## Table: change in volume per atom and maximum atomic spin moment of point defects in crystals that contain lithium

Calculations with PBEsol in Quantum ESPRESSO gave the change in volume per atom and maximum atomic spin moment listed here. The table holds 12 point defects in crystals that contain lithium.

```json
[
  {"crystal": "LiF", "crystal structure": "I4/mmm", "defect": "12.5% O, −1.6% biaxial strain in the (001) plane", "change in volume (%)": 0.7, "max. spin moment of an atom (μB)": 0.726},
  {"crystal": "Li2BeSiO4", "crystal structure": "C222_1", "defect": "12.5% F", "change in volume (%)": 5.6, "max. spin moment of an atom (μB)": 0.096},
  {"crystal": "LiAuO2", "crystal structure": "C2/c", "defect": "12.5% Co", "change in volume (%)": -2.2, "max. spin moment of an atom (μB)": 1.503},
  {"crystal": "Na3LiI4", "crystal structure": "P-43m", "defect": "Cd-doped, cell of 32 atoms", "change in volume (%)": 2.2, "max. spin moment of an atom (μB)": 0.317},
  {"crystal": "LiCrO2", "crystal structure": "R-3m", "defect": "N-doped, cell of 28 atoms", "change in volume (%)": -0.1, "max. spin moment of an atom (μB)": 2.273},
  {"crystal": "Li4CrMoO8", "crystal structure": "Amm2", "defect": "Mg-doped, cell of 28 atoms", "change in volume (%)": 1.3, "max. spin moment of an atom (μB)": 0.591},
  {"crystal": "Na3Li2ReO6", "crystal structure": "C2", "defect": "Pb-doped, cell of 36 atoms", "change in volume (%)": 3.4, "max. spin moment of an atom (μB)": 0.169},
  {"crystal": "LiH2BrO", "crystal structure": "Cmcm", "defect": "Se-doped, cell of 40 atoms", "change in volume (%)": 0.0, "max. spin moment of an atom (μB)": 0.345},
  {"crystal": "LiInO", "crystal structure": "P4/mmm", "defect": "25% Co", "change in volume (%)": 1.4, "max. spin moment of an atom (μB)": 0.925},
  {"crystal": "LiLa2FeO6", "crystal structure": "R-3", "defect": "Mn-doped, cell of 40 atoms", "change in volume (%)": 0.2, "max. spin moment of an atom (μB)": 2.189},
  {"crystal": "LiInAg2", "crystal structure": "Heusler", "defect": "Mn-doped, cell of 32 atoms", "change in volume (%)": 0.2, "max. spin moment of an atom (μB)": 3.962},
  {"crystal": "NaLiMn2O4", "crystal structure": "Pmm2", "defect": "25% Ni", "change in volume (%)": -3.6, "max. spin moment of an atom (μB)": 3.078}
]
```

Mn-doped LiInAg2 has the largest maximum atomic spin moment, at 3.962 μB. Li2BeSiO4 with 12.5% F has the smallest, at 0.096 μB. Crystals with a larger change in volume per atom mostly have a smaller maximum atomic spin moment. Compare Mn-doped LiInAg2 with LiAuO2 with 12.5% Co. Mn-doped LiInAg2 has the larger change in volume per atom: 0.2 % against -2.2 %. Its maximum atomic spin moment is larger, though: 3.962 μB against 1.503 μB.